## Table of band gap and formation energy for crystals that contain lead

The following table holds calculated band gap and formation energy for 12 crystals that contain lead. The calculations used TPSS and were run in VASP.

```
crystal      structure  band gap (eV)  formation energy (eV/atom)
ZrAl2PbO6          R32          2.130                     -2.6774
Pb4Se3S          Pm-3m          0.290                     -0.5802
Pb2SeS3           Fmm2          0.000                     -0.3474
PbSeS             Ima2          0.000                     -0.3548
Au3Pb            Fm-3m          0.000                      0.0356
SiPb3              R3m          0.000                      0.4996
Na2MgPb       P6_3/mmc          0.000                     -0.1377
Cd2SnPb2Te5        R3m          0.000                     -0.3355
PtPb            P6/mmm          0.000                      0.0075
GePb5C4           Imm2          0.000                      1.2547
LaAl2Pb2         P-3m1          0.000                     -0.0315
RhPb            P6/mmm          0.000                     -0.0330
```

On the whole, a higher formation energy goes with a smaller band gap. No crystal here exceeds GePb5C4 in formation energy, and none falls below ZrAl2PbO6.